The table lists the maximum atomic spin moment and density of states near the Fermi level of 10 films that contain cobalt, calculated with r2SCAN in VASP. All structures had been relaxed with PBEsol prior to these calculations.

```
crystal        crystal structure                     film  max. spin moment of an atom (μB)  DOS within 0.2 eV of the Fermi level (states/eV per atom)
Co4Rh(110)                  I4/m                    7.9 Å                              2.16                                                        0.8
CoRh(001)                   C2/m                   17.3 Å                              2.16                                                        1.0
AlCoCu(110)         half-Heusler                    9.7 Å                              1.60                                                        0.8
AlFe3Co2(110)             P4/mmm                    7.9 Å                              3.09                                                        0.7
Co2C(100)                   Pnnm                    4.3 Å                              1.29                                                        0.4
CoNiRu(010)                 Pmm2                    8.9 Å                              2.01                                                        1.2
CoPd(100)                   Pmmn                    6.6 Å                              2.23                                                        0.8
TiCoO3(0001)                 R-3                    4.6 Å                              2.53                                                        0.4
CoNi2(0001)                    –  12 Å, Co at the surface                              1.97                                                        1.3
CoCu2(311)              fluorite                    6.6 Å                              1.92                                                        0.5
```

Density of states near the Fermi level varies independently of maximum atomic spin moment across the listed crystals, as far as the table shows.